# Crystals that contain lanthanum, calculated band gaps

Calculated band gaps of 12 crystals that contain lanthanum (HSE06, VASP). The crystal structures had been relaxed with PBEsol before these calculations. The mean atomic mass is not calculated but follows from the formula.

```
crystal	structure	band gap (eV)	mean atomic mass (u)
LaCuS2	P2_1/c	2.2	67
Ba2LaTaO6	Fm-3m	5.0	69
LaLuO3	P3m1	5.8	72
KLaTi2O6	P4/mmm	3.3	37
LaLu4Y3O12	Pm	6.3	65
LaEuTi2O6	P4/mmm	0.0	48
LaLu2YO6	Pmn2_1	6.4	67
LaSiO	R-3m	1.0	61
LaYTa2O8	P2	5.5	60
KLaTe2	R-3m	2.2	108
LaScHf2O7	C2/c	5.8	59
LaS	rock salt	0.0	85
```

The mean atomic mass hardly separates LaSiO (61 u) from LaYTa2O8 (60 u), while the band gap does, at 1.0 eV and 5.5 eV. Here the mean atomic mass says little about the band gap. Mean band gap: 6.2 eV for the 3 crystals that contain lutetium, 2.8 eV for the rest.